Below are 7 crystals that contain sulfur. Their effective hole mass, mean nearest-neighbour distance and effective electron mass were calculated using LDA as implemented in CP2K 2026.2.

| crystal | structure | hole mass (mₑ) | mean nearest-neighbour distance (Å) | electron mass (mₑ) |
|---|---|---|---|---|
| BiSCl | Pnma | 0.6 | 2.717 | 0.8 |
| Sc2TeSeS | R3m | 0.2 | 2.608 | 0.7 |
| Ca5S4O | I4/mmm | 0.5 | 2.600 | 0.4 |
| Ga4TeSeS2 | Pm | 0.5 | 2.363 | 0.3 |
| Ga4Te2SeS | Pm | 0.2 | 2.443 | 0.3 |
| MgZnGaAgS4 | I-4 | 0.5 | 2.322 | 0.2 |
| Cd5TeSeS3 | Imm2 | 0.2 | 2.569 | 0.1 |

On the whole, the effective electron mass is larger where the mean nearest-neighbour distance is larger. Compare Cd5TeSeS3 and Ga4TeSeS2: 2.569 Å against 2.363 Å for the mean nearest-neighbour distance, but 0.1 mₑ against 0.3 mₑ for the effective electron mass, so the effective electron mass of Cd5TeSeS3 is smaller despite its larger mean nearest-neighbour distance. Sc2TeSeS and Ca5S4O have nearly the same mean nearest-neighbour distance (2.608 Å and 2.600 Å) but clearly different effective electron masses (0.7 mₑ and 0.4 mₑ). The largest mean nearest-neighbour distance belongs to BiSCl (2.717 Å), the smallest mean nearest-neighbour distance to MgZnGaAgS4 (2.322 Å).